For 14 crystals that contain tungsten, bulk modulus, formation energy and Young's modulus were calculated with PBEsol, using the unnamed code. The table gives the results. No calculation went into the mean atomic mass. It is taken from the formula.

```
crystal    structure  bulk modulus (GPa)  formation energy (eV/atom)  Young's modulus (GPa)  mean atomic mass (u)
Pt3Ru3W2       P-6m2              333.87                      -0.197                  411.0                157.02
Cs2WI6         Fm-3m               12.75                      -0.919                   16.9                134.56
Cu3W4         P6/mmm              270.07                       0.286                  182.6                132.29
AgRu2W       Heusler              277.24                       0.361                  179.4                123.46
TaWSiC          P3m1              263.88                      -0.208                  311.5                101.22
WSiAs         P4/nmm              185.21                      -0.146                  221.5                 95.62
TaWSi2Ge2       Amm2              194.00                      -0.297                  371.8                 94.37
TiWC            P3m1              256.92                      -0.524                  322.7                 81.24
WMoSi3Ge        Amm2              215.57                      -0.410                  430.0                 72.78
TaAl6W        P4/mmm              145.67                      -0.215                  225.8                 65.84
W2MoS9          Cmmm               75.61                      -0.076                  102.1                 62.68
WMo5N6          C2/m              387.17                      -0.566                  605.4                 62.30
GaCuW2O8          P2              174.05                      -1.888                  174.1                 52.41
VWO4          Pmn2_1              102.92                      -2.098                  139.6                 49.80
```

The bulk modulus ranges from 12.75 GPa for Cs2WI6 to 387.17 GPa for WMo5N6. Sorting by Young's modulus brings out a trend. A higher Young's modulus generally means a higher bulk modulus. The tendency does not always hold. For TaWSi2Ge2, the Young's modulus is higher than for AgRu2W (371.8 GPa against 179.4 GPa), and still its bulk modulus is lower (194.00 GPa against 277.24 GPa).